Screening point defects in crystals that contain iron by maximum shift of a host atom and outward shift of the neighbours

Here we give the maximum shift of a host atom and outward shift of the neighbours for 7 point defects in crystals that contain iron. These are calculated values, obtained with EAM in LAMMPS 22 Jul 2025.

| crystal | crystal structure | defect | max. shift of a host atom (Å) | mean outward shift of neighbours (Å) |
|---|---|---|---|---|
| FeCo | CsCl type | Co-on-Fe antisite, cell of 32 atoms | 0.0 | −0.001 |
| Fe7Ni | Cmmm | Fe-on-Ni antisite, cell of 32 atoms | 0.0 | 0.018 |
| FeNi3 | Cu3Au type | Fe-on-Ni antisite, cell of 32 atoms | 0.0 | 0.000 |
| Fe6PdPt | P4/mmm | Pt-on-Pd antisite, cell of 32 atoms | 0.0 | −0.021 |
| Fe4Co3Ni | Im-3m | Ni vacancy, cell of 31 atoms | 0.1 | −0.070 |
| Fe2Co3 | I4/mmm | Co vacancy (8-fold site), cell of 24 atoms | 0.1 | −0.096 |
| FeNi4Pd2Pt | P4mm | Pd vacancy, cell of 31 atoms | 0.1 | −0.058 |

Sorting the table by maximum shift of a host atom shows the outward shift of the neighbours mostly decreasing as the maximum shift of a host atom increases. The largest outward shift of the neighbours in the table, 0.018 Å, is found for the Fe-on-Ni antisite in Fe7Ni. At the other end, the Co vacancy in Fe2Co3 has the smallest outward shift of the neighbours, −0.096 Å.